# Computed gap between filled and empty levels and maximum atomic spin moment of point defects in crystals that contain oxygen

This memo covers 13 point defects in crystals that contain oxygen. For each one the table gives gap between filled and empty levels and maximum atomic spin moment, as calculated with r2SCAN-L in VASP. Before these calculations, the structures were relaxed with a different method, r2SCAN.

| crystal | crystal structure | defect | gap between filled and empty levels (eV) | max. spin moment of an atom (μB) |
|---|---|---|---|---|
| Sr2Ti3O8 | C2/m | Sc-doped, cell of 26 atoms | 0.000 | 0.171 |
| In2O3 | R-3c | Pd-doped, cell of 30 atoms | 0.000 | 0.592 |
| InGaZnO4 | R3m | Li-doped, cell of 49 atoms | 0.000 | 0.211 |
| CaGe2O5 | Pbam | In-doped, cell of 32 atoms | 0.000 | 0.188 |
| TiO2 | Pnma | As-doped, cell of 24 atoms | 0.000 | 0.345 |
| TiAl2O5 | Cmcm | Sn-doped, cell of 48 atoms | 0.000 | 0.290 |
| MoO2 | fluorite | P-doped, cell of 48 atoms | 0.000 | 1.778 |
| YVO4 | I4_1/amd | Ru-doped, cell of 36 atoms | 0.192 | 0.649 |
| Ba2TaBiO6 | R-3 | W-doped, cell of 40 atoms | 0.215 | 0.694 |
| Sc2Si2O7 | C2/m | 16.7% Pb | 0.411 | 0.272 |
| La2MgGeO6 | R-3 | Bi-doped, cell of 70 atoms | 0.492 | 0.260 |
| LiNbO3 | R3c | Ga-doped, cell of 40 atoms | 0.574 | 0.485 |
| SiO2 | rutile | Au-doped, cell of 48 atoms | 0.771 | 0.459 |

There is no obvious pattern connecting maximum atomic spin moment with gap between filled and empty levels in the table. P-doped MoO2 comes out on top for maximum atomic spin moment with 1.778 μB, while Sc-doped Sr2Ti3O8 sits at the bottom with 0.171 μB.